### Crystals of space group C2 that contain phosphorus and their bulk modulus and Debye temperature

Below you will find 9 crystals of space group C2 that contain phosphorus. Their bulk modulus and Debye temperature were computed with PET-OMat-S+D3(BJ) in UPET. We list the mean atomic mass for reference. It is obtained from the formula alone.

| crystal | bulk modulus (GPa) | mean atomic mass (u) | elastic Debye temperature (K) |
|---|---|---|---|
| Cd2As3P | 41.2 | 80.09 | 211.50 |
| Cd2AsP3 | 44.9 | 65.44 | 250.31 |
| In5As3P2 | 57.3 | 86.08 | 254.77 |
| Cd2Sn2AsP3 | 59.1 | 78.76 | 266.11 |
| Cd2Ge2AsP3 | 66.5 | 67.24 | 306.61 |
| Ga2In3P5 | 71.3 | 63.88 | 331.68 |
| AlGa2In2P5 | 75.5 | 55.09 | 364.13 |
| Hf3Si3P8 | 77.1 | 61.97 | 324.32 |
| TaNbP2 | 207.5 | 83.95 | 483.60 |

If you compare pairs of crystals, the one with the higher bulk modulus mostly also has the higher Debye temperature. The tendency does not hold for Hf3Si3P8 and Ga2In3P5. The bulk modulus of Hf3Si3P8 is 77.1 GPa and that of Ga2In3P5 is 71.3 GPa, but the Debye temperature of Hf3Si3P8 (324.32 K) is lower than that of Ga2In3P5 (331.68 K). Taking only the 5 crystals that contain arsenic, the mean bulk modulus comes to 53.8 GPa. The rest of the table gives 107.8 GPa. The bulk modulus ranges from 41.2 GPa for Cd2As3P up to 207.5 GPa for TaNbP2.